# Results for crystals that contain phosphorus: volume per atom, formation energy and density of states near the Fermi level

Using VASP with PBEsol, I calculated the volume per atom, formation energy and density of states near the Fermi level of 9 crystals that contain phosphorus, and these are the values.

\begin{tabular}{lrrr}
\hline
crystal & volume per atom (Å³) & formation energy (eV/atom) & DOS within 0.2 eV of the Fermi level (states/eV per atom) \\
\hline
Ga2B2Sb3P (R3m) & 20.9 & 0.150 & 0.103 \\
Zn3SbP (Pmm2) & 20.6 & 0.008 & 0.173 \\
Zn3AsP (Cmme) & 18.8 & 0.041 & 0.181 \\
CaZn2BiP (Pmmm) & 22.8 & -0.366 & 0.201 \\
Sc2TlAs2P (P-6m2) & 26.7 & -0.405 & 0.325 \\
GeP2Te4 (I-4m2) & 25.4 & 0.160 & 0.440 \\
AlIn2P3 (P-3m1) & 18.8 & -0.120 & 0.457 \\
Co2Ni2As3P (Pmm2) & 13.1 & -0.373 & 0.616 \\
SnP (zinc blende) & 28.6 & 0.244 & 1.009 \\
\hline
\end{tabular}

At the top of the range in density of states near the Fermi level is SnP with 1.009 states/eV per atom, at the bottom Ga2B2Sb3P with 0.103 states/eV per atom. Across these crystals, the density of states near the Fermi level shows no clear dependence on the volume per atom. The mean density of states near the Fermi level is 0.185 states/eV per atom for the 3 crystals that contain zinc and 0.492 states/eV per atom for the remaining ones.